None of the values in this table are measured. The minimum direct gaps of these 9 crystals that contain silicon come from SCAN calculations carried out in VASP 6.6.1. The structures used here had already been relaxed with another method, r2SCAN. The mean atomic mass follows from the formula of each crystal and was not calculated.

| crystal | mean atomic mass (u) | minimum direct gap (eV) |
|---|---|---|
| TiSi3O8 (P2/m) | 21.68 | 1.59 |
| Si2GeO6 (C222) | 24.98 | 5.31 |
| SiGeO4 (P321) | 27.45 | 4.60 |
| ZnSi2SnO6 (C2/c) | 33.63 | 3.67 |
| ZrHfSi2O8 (Pm) | 37.82 | 4.85 |
| HfSi2C3 (I-4m2) | 45.12 | 0.62 |
| Si4Sn (I-4m2) | 46.21 | 0.43 |
| Si3Sn (P2/m) | 50.74 | 0.49 |
| SiGeSnTe6 (Cc) | 109.45 | 0.63 |

Compare mean atomic mass and minimum direct gap and you find that the higher the mean atomic mass, the smaller the minimum direct gap, in most but not all cases. The tendency does not hold everywhere. Take ZrHfSi2O8 and TiSi3O8: ZrHfSi2O8 has the higher mean atomic mass, 37.82 u against 21.68 u, but its minimum direct gap of 4.85 eV is larger than the 1.59 eV of TiSi3O8. Here is a further case. Compare SiGeSnTe6, whose mean atomic mass is 109.45 u, with Si4Sn, whose mean atomic mass is 46.21 u. Although SiGeSnTe6 has the higher mean atomic mass, its minimum direct gap of 0.63 eV is larger than the 0.43 eV found for Si4Sn. The 5 crystals that contain oxygen have a mean minimum direct gap of 4.00 eV. For the others the mean is 0.54 eV. Of all the crystals listed, Si2GeO6 has the largest minimum direct gap (5.31 eV) and Si4Sn the smallest (0.43 eV).